For 6 films that contain arsenic, the electron affinity and band gap were calculated with PBE+D3(BJ), using CP2K, and are collected in the table. The crystal structures had been relaxed beforehand with PBE.

```
crystal             crystal structure    film  electron affinity (eV)  band gap (eV)
AlInAsP(11-20)                    R3m  12.4 Å                    4.03            1.1
AlGa2SbAs2(100)                 I-4m2   8.4 Å                    3.98            0.8
In2BAs3(11-20)                   P3m1   8.1 Å                    4.11            0.6
Ga3AlAs4(010)                      Cm   4.1 Å                    3.73            1.9
Al3In2Sb4As(11-20)                R3m   4.4 Å                    3.71            1.4
GaInAs2(11-20)                   P3m1   6.3 Å                    4.20            0.9
```

Of the listed crystals, GaInAs2(11-20) has the largest electron affinity, at 4.20 eV, and Al3In2Sb4As(11-20) the smallest, at 3.71 eV. Where the band gap is larger, the electron affinity is usually smaller. An exception is seen for AlInAsP(11-20) and AlGa2SbAs2(100): AlInAsP(11-20) has the larger band gap of the two (1.1 eV against 0.8 eV), yet its electron affinity is larger (4.03 eV against 3.98 eV).